**The outward shift of the neighbours, defect formation energy and maximum gap near the Fermi level of point defects in crystals that contain phosphorus**

Here we compare 18 point defects in crystals that contain phosphorus by their outward shift of the neighbours, defect formation energy and maximum gap near the Fermi level. The values are not measured but calculated, with PBE in the unnamed plane-wave code.

| crystal | crystal structure | defect | mean outward shift of neighbours (Å) | defect formation energy (eV) | max. gap near the Fermi level (eV) |
|---|---|---|---|---|---|
| SnPS3 | Pc | S vacancy (site 1 of 6), cell of 39 atoms | -0.22 | 0.9 | 2.001 |
| In4AsPO10 | P1 | O vacancy (site 6 of 10), cell of 31 atoms | -0.13 | 4.1 | 1.618 |
| TiVP4O14 | P1 | V-on-P antisite (site 2 of 4), cell of 40 atoms | 0.16 | -0.3 | 1.539 |
| Al2In2AsP3 | Amm2 | In-on-Al antisite (next to 4 P), cell of 32 atoms | 0.15 | 0.7 | 1.189 |
| Al5AsP4 | R3m | P-on-Al antisite (site 2 of 5), cell of 70 atoms | 0.06 | 2.7 | 1.124 |
| AgBiP2Se6 | – | P-on-Se antisite (3-fold site), sheet, cell of 30 atoms | -0.11 | 1.1 | 1.120 |
| K4Na2Al2As3P | Cm | Na vacancy, cell of 23 atoms | -0.08 | 1.4 | 1.111 |
| AlGa4In3P8 | Pm | In vacancy (site 1 of 3), cell of 31 atoms | -0.10 | 3.8 | 0.779 |
| GaAlP2 | R3m | Ga-on-Al antisite, cell of 28 atoms | 0.00 | 0.1 | 0.740 |
| Ga2AsP | Cm | As vacancy (site 2 of 2), cell of 31 atoms | -0.18 | 3.2 | 0.720 |
| In4AsP3 | P-43m | As vacancy, cell of 31 atoms | -0.26 | 2.6 | 0.708 |
| KCrP2S7 | C2 | P-on-S antisite (site 3 of 4), cell of 33 atoms | 0.01 | 1.5 | 0.689 |
| Al2In2As3P | Fmm2 | P-on-Al antisite, cell of 40 atoms | 0.04 | 2.6 | 0.522 |
| Ga3AsP2 | Cm | Ga-on-As antisite (site 1 of 2), cell of 36 atoms | 0.00 | 2.2 | 0.518 |
| K2MnPI | Ima2 | P-on-Mn antisite, cell of 30 atoms | -0.18 | -0.3 | 0.439 |
| ZnSnP2 | P-4m2 | Zn-on-Sn antisite, cell of 32 atoms | -0.14 | 1.0 | 0.421 |
| Al5Sb2As2P | Cm | Sb-on-Al antisite (next to 3 As and 1 Sb), cell of 30 atoms | 0.28 | 2.2 | 0.313 |
| Ga2In3As2P3 | Cm | P-on-As antisite (site 1 of 2), cell of 30 atoms | -0.07 | -0.1 | 0.214 |

The largest maximum gap near the Fermi level in the table belongs to the S vacancy in SnPS3, at 2.001 eV, and the smallest to the P-on-As antisite in Ga2In3As2P3, at 0.214 eV. In this table, defect formation energy and maximum gap near the Fermi level show no clear relation to each other.

The defects are neutral, and their energies refer to atoms exchanged with the pure elements.